**Results for crystals of three elements: formation energy, density and mean nearest-neighbour distance**

This table contains formation energy, density and mean nearest-neighbour distance of 7 crystals of three elements. The values come from PBEsol calculations run in VASP 6.6.1. Mean atomic mass is given for reference and is fixed by the formula of each crystal.

```
crystal            formation energy (eV/atom)  mean atomic mass (u)  density (g/cm³)  mean nearest-neighbour distance (Å)
Sr2Mn2O5 (Pbam)                         −2.35                 40.57            5.421                                2.053
AgSbO3 (R-3)                            −1.07                 55.53            6.757                                2.076
GdNi2Si3 (P6/mmm)                       −0.72                 59.82            7.101                                2.476
CuAgCl2 (R-3m)                          −0.34                 60.58            5.671                                2.556
Ta3NbCr8 (P3m1)                         −0.08                 87.64           10.817                                2.535
Pt4Si3Ge (Pmc2_1)                       −0.67                117.15           12.778                                2.433
CuHg2P (Cmcm)                            0.19                123.92           10.892                                2.487
```

The largest mean nearest-neighbour distance in the table belongs to CuAgCl2 (2.556 Å), the smallest to Sr2Mn2O5 (2.053 Å). A higher formation energy mostly goes with a larger mean nearest-neighbour distance in this table. Compared with CuAgCl2, CuHg2P has a higher formation energy (0.19 eV/atom against −0.34 eV/atom) but a smaller mean nearest-neighbour distance (2.487 Å against 2.556 Å), contrary to the tendency.